### Computed distance to the site's neighbours and change in volume per atom across point defects in crystals that contain gold

This brief covers 6 point defects in crystals that contain gold. Their distance to the site's neighbours and change in volume per atom were calculated with PET-OMat-S, run in UPET.

\begin{tabular}{lrrrr}
\hline
crystal & crystal structure & defect & mean distance to neighbours (Å) & change in volume (\%) \\
\hline
BeAu & P2\_13 & 25\% In & 2.6710 & 6.0 \\
Ti3Au & Pm-3n & Li-doped, cell of 32 atoms & 2.8692 & 0.1 \\
Li2AuP & P6\_3/mmc & 12.5\% Mg & 2.5614 & 0.7 \\
Au3Pt4 & R-3m & 6.25\% Pd & 2.8439 & -0.1 \\
In2NiAu & C2/m & 16.7\% Pt & 2.8118 & 1.5 \\
TbCu4Au & F-43m & Hf-doped, cell of 24 atoms & 2.9192 & -1.9 \\
\hline
\end{tabular}

On the whole, the change in volume per atom falls as the distance to the site's neighbours rises. Compare BeAu with 25% In with Li2AuP with 12.5% Mg: the distance to the site's neighbours is 2.6710 Å against 2.5614 Å, so larger for BeAu with 25% In, while the change in volume per atom of BeAu with 25% In is larger, 6.0 % against 0.7 %. Of all the entries, Hf-doped TbCu4Au has the largest distance to the site's neighbours, at 2.9192 Å. The smallest distance to the site's neighbours, 2.5614 Å, is found for Li2AuP with 12.5% Mg.